# Table of Debye temperature, Fermi velocity and Young's modulus for crystals with the half-Heusler structure

Calculated values, PBEsol in VASP: Debye temperature, Fermi velocity and Young's modulus for 14 crystals with the half-Heusler structure, one row per crystal.

```
crystal,elastic Debye temperature (K),mean Fermi velocity (×10⁵ m/s),Young's modulus (GPa)
ZnGaAu,137,12.099,32.97
AlInPt,217,10.875,80.43
InPtSn,210,10.541,90.38
InCuPt,143,9.574,41.06
InTlPt,160,9.069,62.85
LiMgSn,232,8.384,38.31
AlCuGe,192,7.543,32.83
YZnPb,164,5.697,44.86
IrMoSi,339,3.846,192.12
NbNiSi,460,3.124,204.42
YbNiSb,244,3.122,99.89
NiMoSi,349,2.070,125.47
TiFeSb,335,1.861,130.80
VNiP,364,1.823,108.04
```

As a rough rule, a higher Debye temperature comes with a lower Fermi velocity in these crystals. Compare AlInPt and InTlPt. The Debye temperature of AlInPt is higher (217 K against 160 K), and still its Fermi velocity is higher (10.875 ×10⁵ m/s against 9.069 ×10⁵ m/s).

Of all rows, ZnGaAu shows the highest Fermi velocity, at 12.099 ×10⁵ m/s. The lowest Fermi velocity belongs to VNiP, at 1.823 ×10⁵ m/s. Averaged over the 4 crystals that contain nickel, the Fermi velocity is 2.535 ×10⁵ m/s. For the rest it is 7.949 ×10⁵ m/s.